Using UPET with PET-OMAD-S, we computed the heat capacity at 300 K, Grüneisen parameter and lattice parameter a of 10 crystals with the cubic Laves structure, and the table reports the results.

| crystal | isobaric heat capacity at 300 K (J/(K·mol of atoms)) | Grüneisen parameter at 300 K | a (Å) |
|---|---|---|---|
| LaNi2 | 24.75 | 2.099 | 7.23 |
| NaPt2 | 24.23 | 1.683 | 7.48 |
| BaPt2 | 25.00 | 2.093 | 7.91 |
| ZrW2 | 23.89 | 1.194 | 7.58 |
| BaPd2 | 24.95 | 1.784 | 7.93 |
| ScNi2 | 23.60 | 1.857 | 6.81 |
| NaAg2 | 24.89 | 1.565 | 7.85 |
| NaAu2 | 24.77 | 1.581 | 7.80 |
| ZrMo2 | 23.61 | 1.102 | 7.53 |
| YNi2 | 24.27 | 1.991 | 7.07 |

Crystals with a higher heat capacity at 300 K tend to have a larger lattice parameter a as well, although the trend is not strict. An example that departs from the trend is LaNi2. Its heat capacity at 300 K of 24.75 J/(K·mol of atoms) lies above the 23.89 J/(K·mol of atoms) of ZrW2, yet its lattice parameter a is smaller: 7.23 Å against 7.58 Å. For ScNi2 23.60 J/(K·mol of atoms), YNi2 24.27 J/(K·mol of atoms), LaNi2 24.75 J/(K·mol of atoms), which varies one element down a group of the periodic table, each step raises the heat capacity at 300 K. The values of the heat capacity at 300 K span a range between ScNi2, at 23.60 J/(K·mol of atoms), and BaPt2, at 25.00 J/(K·mol of atoms).